Minimum optical phonon frequency, Young's modulus, elastic constant C44 and formation energy for crystals that contain manganese

Each row holds one of 11 crystals that contain manganese. The columns give the minimum optical phonon frequency, Young's modulus, elastic constant C44 and formation energy, calculated with PET-OMat-S in UPET.

| crystal | structure | min. optical phonon at Γ (cm⁻¹) | Young's modulus (GPa) | C44 (GPa) | formation energy (eV/atom) |
|---|---|---|---|---|---|
| Mn3FeCo12 | P4/mmm | 110.30 | 334 | 216.82 | 0.0413 |
| MnFe2CoNi8 | P4/mmm | 112.63 | 231 | 132.41 | -0.0790 |
| MnFe2Co9 | P4/mmm | 108.38 | 196 | 122.73 | 0.0285 |
| Mn3Fe5 | Im-3m | 163.56 | 219 | 122.65 | 0.0662 |
| MnFe2Ni3 | P4/mmm | 109.73 | 198 | 117.66 | -0.0389 |
| MnFe2Pt9 | P4/mmm | 58.29 | 208 | 102.96 | -0.2665 |
| Mn2Mo | P6_3/mmc | 101.94 | 251 | 82.67 | -0.1214 |
| MnGa4Ir3 | Im-3m | 91.04 | 163 | 79.60 | -0.2907 |
| MnFe2Ni12Pd | R-3m | 93.21 | 227 | 75.34 | -0.0556 |
| NbMnC | I-4m2 | 149.74 | 144 | 65.09 | -0.0835 |
| Ti2MnRh | P4/mmm | 156.19 | 206 | 64.33 | -0.6305 |

In most cases, the crystal with the higher elastic constant C44 also has the higher formation energy. Some pairs break this pattern. MnFe2Pt9 and MnFe2Ni12Pd go against this tendency. MnFe2Pt9 has the higher elastic constant C44 of the two (102.96 GPa against 75.34 GPa). Yet its formation energy is lower (-0.2665 eV/atom against -0.0556 eV/atom).

For the 3 crystals that contain cobalt, the elastic constant C44 averages 157.32 GPa. For all others it averages 88.79 GPa. NbMnC and Ti2MnRh agree closely in elastic constant C44, with 65.09 GPa and 64.33 GPa. They differ clearly in formation energy, with -0.0835 eV/atom and -0.6305 eV/atom.